Listed below are the mean nearest-neighbour distance and Poisson's ratio of 11 crystals of three elements, as calculated with MACE-MPA-0 using MACE. The mean atomic mass depends only on the chemical formula and is therefore not a result of the calculations.

```
crystal  structure  mean nearest-neighbour distance (Å)  mean atomic mass (u)  Poisson's ratio
ScTaFe        Fmmm                               2.6221                    94           0.3738
Hf3WO8        C222                               2.0668                    71           0.3727
InPb2N    P6_3/mmc                               2.7757                   136           0.3621
AlCd2Pd         Pm                               2.6864                    90           0.3358
Ni2CuIr       Pmmm                               2.5757                    93           0.3138
Mn2SiB      Pmn2_1                               2.0935                    37           0.2917
Si2N2O        Imm2                               1.6750                    20           0.2885
MgPbS2        R-3m                               2.7509                    74           0.2737
MgFeCo2     P4/mmm                               2.5000                    50           0.2704
GaAlN2        P3m1                               1.9221                    31           0.2417
HfCrC2      P4/mmm                               2.1974                    64           0.2118
```

The Poisson's ratio ranges from 0.2118 for HfCrC2 to 0.3738 for ScTaFe. The Poisson's ratios and mean atomic masses in the table are broadly correlated: crystals with a higher Poisson's ratio mostly show a higher mean atomic mass. An exception to this trend is Si2N2O: its Poisson's ratio is higher than that of HfCrC2 (0.2885 vs 0.2118), yet its mean atomic mass is lower (20 u vs 64 u). The tendency is also not followed by Hf3WO8 and Ni2CuIr. A higher Poisson's ratio is computed for Hf3WO8 (0.3727) than for Ni2CuIr (0.3138), whereas the mean atomic mass of Hf3WO8, 71 u, is lower than that of Ni2CuIr, 93 u.